Calculations with PET-OMat-S+D3(BJ) in UPET gave the mean nearest-neighbour distance and density shown here. The table contains 14 crystals that contain oxygen. The mean atomic mass follows directly from the formula of each crystal.

```
crystal	structure	mean nearest-neighbour distance (Å)	density (g/cm³)	mean atomic mass (u)
HgO	P6_3mc	2.2566	9.9	108.29
Bi2SO2	P-3m1	2.4622	8.7	96.40
ZrPbBr2O2	P4mm	2.5039	6.7	81.70
Hf2N2O	I4/mmm	2.0183	7.8	80.20
GaBiO3	Pcca	1.9357	7.7	65.34
PbTiO3	R3m	2.0049	8.0	60.61
Sr2ZrHfO6	P4/mmm	2.2328	6.4	54.09
MgZnIn4O8	F-43m	2.0812	6.2	48.35
GaInCu2O4	P-3m1	1.9099	6.2	46.95
Sr2TiSnO6	I4/m	2.1040	5.7	43.78
MgGaInO4	R3m	1.9986	5.5	38.98
Mg2ZnSnO4	I4mm	2.0856	5.3	37.09
K3Cr2AgO8	P-3m1	1.9279	3.4	32.65
ScHO2	Pa-3	1.4451	3.7	19.49
```

The largest mean nearest-neighbour distance in the table belongs to ZrPbBr2O2, at 2.5039 Å. The smallest belongs to ScHO2, at 1.4451 Å. The mean nearest-neighbour distance mostly rises with the mean atomic mass. Crystals with a higher mean atomic mass usually show a larger mean nearest-neighbour distance. GaBiO3 and Sr2TiSnO6 form an exception. The mean atomic mass of GaBiO3 is 65.34 u, against 43.78 u for Sr2TiSnO6. The mean nearest-neighbour distance of GaBiO3 is 1.9357 Å, which is smaller than the 2.1040 Å of Sr2TiSnO6.